The table lists the band gaps of 10 crystals of space group I2_12_12_1, as calculated with PBE in GPAW. The mean atomic mass column is obtained from the formula alone, not from the calculations. It is known that PBE tends to give band gaps smaller than the measured values.

```
crystal   band gap (eV)  mean atomic mass (u)
ZnCdSeS           1.012                    72
AlGaAsP           1.359                    51
GaCuTeS           0.210                    73
InAgTeS           0.168                    96
ZnSiAsP           1.200                    50
ZnPbAsP           0.000                    95
ZrSeS             1.748                    67
ZnSnAsP           0.175                    72
Si3Ge4Sn          0.408                    62
ZnGeAsP           0.566                    61
```

Band gap and mean atomic mass tend to run in opposite directions: where the band gap is larger, the mean atomic mass is mostly lower. This does not hold for every pair. ZnCdSeS has a larger band gap than Si3Ge4Sn (1.012 eV against 0.408 eV), but a higher mean atomic mass (72 u against 62 u). A further exception is seen for ZrSeS and ZnSiAsP, where ZrSeS has the larger band gap (1.748 eV vs. 1.200 eV) while its mean atomic mass, 67 u, is higher than that of ZnSiAsP, 50 u. For ZrSeS, a band gap of 1.748 eV is calculated, which is the largest in the table. The smallest band gap is that of ZnPbAsP, 0.000 eV.